**Table of minimum direct gap, density and lattice parameter a for crystals with the half-Heusler structure**

In this exercise we look at 14 crystals with the half-Heusler structure. Their minimum direct gap, density and lattice parameter a were calculated with r2SCAN, using GPAW, and are listed in the table.

| crystal | minimum direct gap (eV) | density (g/cm³) | a (Å) |
|---|---|---|---|
| ZnHF | 2.7 | 4.88 | 4.8803 |
| NbFeP | 1.4 | 7.04 | 5.5361 |
| ScNiP | 1.4 | 4.94 | 5.6557 |
| ZrSO | 1.9 | 4.86 | 5.7531 |
| PbHF | 3.3 | 7.62 | 5.8301 |
| LiAlSi | 2.0 | 1.98 | 5.9262 |
| NbCoSn | 1.5 | 8.62 | 5.9304 |
| HfPdSi | 1.8 | 9.41 | 6.0455 |
| LuNiSb | 1.3 | 9.80 | 6.2228 |
| LiInSi | 1.0 | 4.11 | 6.2319 |
| NaZnAs | 0.3 | 4.42 | 6.2585 |
| MgScGa | 0.4 | 3.43 | 6.4594 |
| LiAgTe | 0.8 | 5.85 | 6.5057 |
| PbClF | 4.6 | 6.21 | 6.5399 |

Looking at the density column, the highest value belongs to LuNiSb (9.80 g/cm³) and the lowest to LiAlSi (1.98 g/cm³). No clear connection between density and minimum direct gap appears among the crystals listed. Splitting the table, the 3 crystals that contain lithium give a mean density of 3.98 g/cm³ and the remaining ones 6.48 g/cm³.